This table gives the Young's modulus, density and bulk modulus for 10 crystals that contain gold. The values come from calculations with PET-OMat-S, done in UPET 0.3.1.

<table>
<tr><th>crystal</th><th>Young's modulus (GPa)</th><th>density (g/cm³)</th><th>bulk modulus (GPa)</th></tr>
<tr><td>Y3Au3Se4S2 (R3)</td><td>34.52</td><td>6.411</td><td>38.15</td></tr>
<tr><td>CsNaAu2 (P4/mmm)</td><td>22.94</td><td>7.337</td><td>15.78</td></tr>
<tr><td>Na4Au3PdPb4 (C222)</td><td>31.60</td><td>9.036</td><td>41.95</td></tr>
<tr><td>LaAuSb2 (P4/nmm)</td><td>74.34</td><td>9.089</td><td>61.02</td></tr>
<tr><td>Co5AuSn6 (P-3m1)</td><td>99.49</td><td>9.136</td><td>98.54</td></tr>
<tr><td>AlGaAu2O4 (R-3m)</td><td>168.52</td><td>9.606</td><td>155.14</td></tr>
<tr><td>Zn2AuIrGe2 (R3m)</td><td>47.75</td><td>9.952</td><td>95.46</td></tr>
<tr><td>LaYAu2Bi4 (P4mm)</td><td>48.19</td><td>10.962</td><td>56.21</td></tr>
<tr><td>Ni2AuSn (Heusler)</td><td>62.38</td><td>12.132</td><td>145.76</td></tr>
<tr><td>BeAu (R-3m)</td><td>36.97</td><td>12.479</td><td>131.96</td></tr>
</table>

Crystals with a higher bulk modulus mostly have a higher density as well. There are exceptions. The tendency fails for Co5AuSn6 and LaYAu2Bi4. Of the two, Co5AuSn6 has the higher bulk modulus, with 98.54 GPa against 56.21 GPa. But the density of Co5AuSn6 is lower: 9.136 g/cm³ against 10.962 g/cm³. The tendency also fails for AlGaAu2O4 and BeAu. Of the two, AlGaAu2O4 has the higher bulk modulus, 155.14 GPa against 131.96 GPa. Even so, its density of 9.606 g/cm³ is lower than the value of 12.479 g/cm³ for BeAu. The density is highest for BeAu, with 12.479 g/cm³. It is lowest for Y3Au3Se4S2, with 6.411 g/cm³.